Below are 8 films with (111) faces with their band gap, electron affinity and ionisation energy. The values were calculated with PBEsol, using Quantum ESPRESSO 7.5.

```
crystal       crystal structure                     film  band gap (eV)  electron affinity (eV)  ionisation energy (eV)
Ca2OsH6(111)              Fm-3m                    8.3 Å           2.69                    1.18                   3.871
Na2O(111)                     –  13 Å, Na at the surface           1.68                    1.43                   3.107
Na3LiO2(111)                  –  13 Å, Li at the surface           2.14                    2.14                   4.284
PbF2(111)              fluorite                   13.6 Å           4.18                    2.39                   6.573
Mg3P2(111)                Pn-3m                    6.9 Å           1.36                    2.91                   4.265
Mg2Si(111)         antifluorite                   14.6 Å           0.38                    2.95                   3.334
Si(111)                 diamond         15.8 Å, H-capped           0.78                    3.93                   4.707
Ag2O(111)                 Pn-3m                   10.9 Å           0.39                    4.65                   5.037
```

In most cases, the crystal with the larger electron affinity has the smaller band gap. Not every pair follows the tendency. PbF2(111) has a larger electron affinity than Na2O(111) (2.39 eV against 1.43 eV), yet its band gap of 4.18 eV is larger than the 1.68 eV of Na2O(111).